# Results for crystals with the zinc-blende structure: shear modulus and elastic constant C44

For 14 crystals with the zinc-blende structure, the shear modulus and elastic constant C44 come from calculations with optB86b-vdW in VASP 6.6.1. The table collects them.

\begin{tabular}{lrr}
\hline
crystal & shear modulus (GPa) & C44 (GPa) \\
\hline
CdTe & 12 & 17.7 \\
CdSe & 14 & 20.1 \\
InSb & 19 & 24.8 \\
InAs & 24 & 32.9 \\
AlSb & 28 & 36.4 \\
GaSb & 29 & 36.5 \\
GaAs & 41 & 51.7 \\
AlP & 47 & 61.2 \\
ScN & 43 & 69.0 \\
InN & 50 & 76.2 \\
TaC & 80 & 84.5 \\
GaN & 104 & 149.7 \\
AlN & 122 & 182.3 \\
SiC & 185 & 239.3 \\
\hline
\end{tabular}

- SiC has the highest shear modulus in the table, 185 GPa. CdTe has the lowest, 12 GPa.
- In general, a higher elastic constant C44 goes with a higher shear modulus.
- Compare ScN with AlP. The elastic constant C44 is 69.0 GPa for ScN and 61.2 GPa for AlP. The shear modulus is 43 GPa for ScN and 47 GPa for AlP, so it is lower for the crystal with the higher elastic constant C44.
- The series AlSb 28 GPa, GaSb 29 GPa, InSb 19 GPa replaces one element by the next one down its group. The shear modulus neither rises nor falls all the way.